## Table of maximum atomic spin moments for crystals of space group Pmma

Using VASP 6.6.1 with r2SCAN, maximum atomic spin moments were computed for 6 crystals of space group Pmma, and these values make up the table below. These values were computed on structures relaxed beforehand with PBEsol. Keep in mind that the mean atomic mass follows from the formula alone.

| crystal | mean atomic mass (u) | max. spin moment of an atom (μB) |
|---|---|---|
| BaSrRu2O6 | 52.31 | 1.422 |
| NbVO4 | 34.64 | 1.622 |
| TaVO4 | 49.31 | 1.727 |
| FeCoNi2 | 58.04 | 2.989 |
| Mn2Fe3Co3 | 56.78 | 3.064 |
| CrFeTe2 | 90.76 | 3.558 |

At the top of the range stands CrFeTe2, with a maximum atomic spin moment of 3.558 μB. At the bottom stands BaSrRu2O6, with 1.422 μB. Maximum atomic spin moment and mean atomic mass tend to move together here, a larger maximum atomic spin moment mostly coming with a higher mean atomic mass.

Compare NbVO4 with BaSrRu2O6. With 1.622 μB against 1.422 μB, NbVO4 has the larger maximum atomic spin moment, and still its mean atomic mass is lower: 34.64 u against 52.31 u. The 3 crystals that contain oxygen have a mean maximum atomic spin moment of 1.590 μB. The others average 3.204 μB.